For 8 point defects in crystals that contain tellurium, gap between filled and empty levels and outward shift of the neighbours were computed. The method was PBE+D3(BJ), and the program was VASP. The table shows the results.

| crystal | crystal structure | defect | gap between filled and empty levels (eV) | mean outward shift of neighbours (Å) |
|---|---|---|---|---|
| Bi2Sb2Te3Se3 | Pm | Te-on-Se antisite (next to 1 Bi and 2 Sb), cell of 30 atoms | 0.176 | 0.07 |
| BiSbTe3 | R-3m | Bi-on-Sb antisite, cell of 30 atoms | 0.103 | 0.05 |
| BiSb3Te4Se2 | R3m | Bi-on-Sb antisite (site 2 of 3), cell of 30 atoms | 0.170 | 0.05 |
| Mo4TeSe4S3 | Cm | Te-on-Se antisite (site 4 of 4), cell of 24 atoms | 0.604 | 0.04 |
| ZrHf3Te3Se5 | Pm | Zr-on-Hf antisite (site 3 of 3), cell of 24 atoms | 0.000 | 0.02 |
| Sb6Te8Se | Cm | Sb vacancy (site 1 of 6), cell of 29 atoms | 0.000 | -0.06 |
| Sb4Te5Se | P1 | Sb vacancy (site 3 of 4), cell of 29 atoms | 0.000 | -0.09 |
| Sb2Te3 | R-3m | Te vacancy (6-fold site), cell of 34 atoms | 0.000 | -0.14 |

Sorted by gap between filled and empty levels, the crystals show a mostly rising outward shift of the neighbours. A crystal with a larger gap between filled and empty levels usually has a larger outward shift of the neighbours. The Te-on-Se antisite in Mo4TeSe4S3 and the Bi-on-Sb antisite in BiSbTe3 break the trend. The gap between filled and empty levels is larger for the Te-on-Se antisite in Mo4TeSe4S3 (0.604 eV) than for the Bi-on-Sb antisite in BiSbTe3 (0.103 eV). The outward shift of the neighbours is smaller for the Te-on-Se antisite in Mo4TeSe4S3 (0.04 Å) than for the Bi-on-Sb antisite in BiSbTe3 (0.05 Å).